Results for point defects in crystals that contain indium, distance to the site's neighbours and substitution energy

Below are 15 point defects in crystals that contain indium with their distance to the site's neighbours and substitution energy. The values were calculated with PET-OMat-S, using UPET 0.3.1.

```
crystal        crystal structure                      defect  mean distance to neighbours (Å)  substitution energy (eV)
Mg2InSbN4                 Pmn2_1  Ge-doped, cell of 32 atoms                           1.9051                    −0.266
InN                     wurtzite  Rh-doped, cell of 36 atoms                           2.0250                     3.071
InBN2                      P-4m2  Cd-doped, cell of 32 atoms                           2.1994                     0.704
Ga3InN4                     P3m1  Cd-doped, cell of 32 atoms                           2.2030                     3.063
In2O3                       R-3c  Ce-doped, cell of 30 atoms                           2.3324                    −4.400
Al3Ga2InP6                    Cm  Zn-doped, cell of 36 atoms                           2.3769                     0.627
GaIn2As3                    P3m1  Si-doped, cell of 24 atoms                           2.4426                     0.633
Al3In3SbAs3P2               P31m  Ga-doped, cell of 36 atoms                           2.5388                     0.313
Ga6In2Sb3As5                P3m1   S-doped, cell of 48 atoms                           2.5810                    −0.076
GaInCdSe4                    I-4  Sn-doped, cell of 35 atoms                           2.6047                     0.897
In2S3                       R-3c   Y-doped, cell of 30 atoms                           2.7330                    −3.659
InAs                 zinc blende  Ca-doped, cell of 32 atoms                           2.8306                    −0.474
GaInSb2                      R3m  Sn-doped, cell of 28 atoms                           2.8641                     0.337
GaIn2Te3                   P-3m1  Si-doped, cell of 24 atoms                           2.9534                     0.881
InTl                        R-3m  Zn-doped, cell of 32 atoms                           3.3469                     0.370
```

Rh-doped InN has the highest substitution energy in the table (3.071 eV). The lowest substitution energy belongs to Ce-doped In2O3 (−4.400 eV). I see no clear link between the substitution energy and the distance to the site's neighbours here. The energies given are for neutral defects, and the atoms added or removed are exchanged with the pure elements.